Using PBE+U as implemented in VASP 6.6.1, the band gap on the k-point mesh and maximum atomic spin moment of 7 crystals of space group C2/m that contain oxygen were calculated. The results are shown below. Gaps under 0.1 eV are given as zero. The mean atomic mass is taken from the formula of each crystal, not from the calculations.

| crystal | mean atomic mass (u) | gap on the k-point mesh (eV) | max. spin moment of an atom (μB) |
|---|---|---|---|
| VFePbO5 | 49 | 1.97 | 4.2 |
| Sr2FeSb2O8 | 46 | 1.79 | 3.8 |
| V3Cd2O8 | 39 | 1.54 | 1.0 |
| CrCoCu2O4 | 38 | 0.00 | 3.0 |
| V7TlO12 | 38 | 0.47 | 2.0 |
| Na3Fe2SbO6 | 33 | 1.70 | 3.7 |
| Na4FeNi2O6 | 28 | 0.72 | 3.0 |

VFePbO5 shows the largest maximum atomic spin moment in the table (4.2 μB), while the smallest belongs to V3Cd2O8 (1.0 μB). Where the band gap on the k-point mesh is larger, the maximum atomic spin moment is mostly larger as well. Not every pair follows the pattern. For V3Cd2O8 and CrCoCu2O4, the band gaps on the k-point mesh are 1.54 eV and 0.00 eV, so V3Cd2O8 has the larger band gap on the k-point mesh, yet the maximum atomic spin moments are 1.0 μB and 3.0 μB, and the maximum atomic spin moment of V3Cd2O8 is the smaller one. Averaged over the 4 crystals that contain iron, the maximum atomic spin moment is 3.7 μB, compared with 2.0 μB for the rest.